Calculated densities of states near the Fermi level for crystals of four elements

I used VASP with MS2 to calculate the densities of states near the Fermi level of the 11 crystals of four elements in this table. Structure relaxation was done earlier, with r2SCAN. The mean atomic mass in the table is not a calculated result. It follows from the formula. I keep in mind that calculations like these say nothing about whether each crystal can be made, and some exist only on paper.

| crystal | DOS within 0.2 eV of the Fermi level (states/eV per atom) | mean atomic mass (u) |
|---|---|---|
| TiTaVB3 (Imm2) | 0.267 | 52.0 |
| HfTiCN (I-4m2) | 0.290 | 63.1 |
| CdCu2SnO4 (I4mm) | 0.378 | 52.8 |
| W2MoSi3C3 (I4mm) | 0.379 | 64.9 |
| LaYTi2O6 (P4/mmm) | 0.403 | 42.0 |
| TaNb2CN2 (P3m1) | 0.405 | 67.8 |
| HfTiVN3 (P3m1) | 0.483 | 53.2 |
| HfTi2WSi4 (Pmm2) | 0.514 | 71.3 |
| Zr2HfNiSi4 (Pm) | 0.524 | 66.5 |
| Ti3W2MoSi3 (I4mm) | 0.795 | 76.8 |
| Ti2CoRuSb2 (R3m) | 0.885 | 83.2 |

Of all entries, Ti2CoRuSb2 comes out with the highest density of states near the Fermi level (0.885 states/eV per atom). The lowest density of states near the Fermi level is that of TiTaVB3, at 0.267 states/eV per atom. Sorting by mean atomic mass roughly sorts by density of states near the Fermi level too, since higher mean atomic masses tend to come with higher densities of states near the Fermi level.

I note HfTiCN against LaYTi2O6 as an exception: the mean atomic mass is 63.1 u vs. 42.0 u, so the mean atomic mass of HfTiCN is higher, while its density of states near the Fermi level, 0.290 states/eV per atom, is lower than the 0.403 states/eV per atom I get for LaYTi2O6. W2MoSi3C3 and HfTiVN3 also go against the trend: W2MoSi3C3 has the higher mean atomic mass (64.9 u against 53.2 u), yet its density of states near the Fermi level is lower, 0.379 states/eV per atom against 0.483 states/eV per atom for HfTiVN3. Taking only the 3 crystals that contain carbon, I get a mean density of states near the Fermi level of 0.358 states/eV per atom, against 0.531 states/eV per atom for all other entries.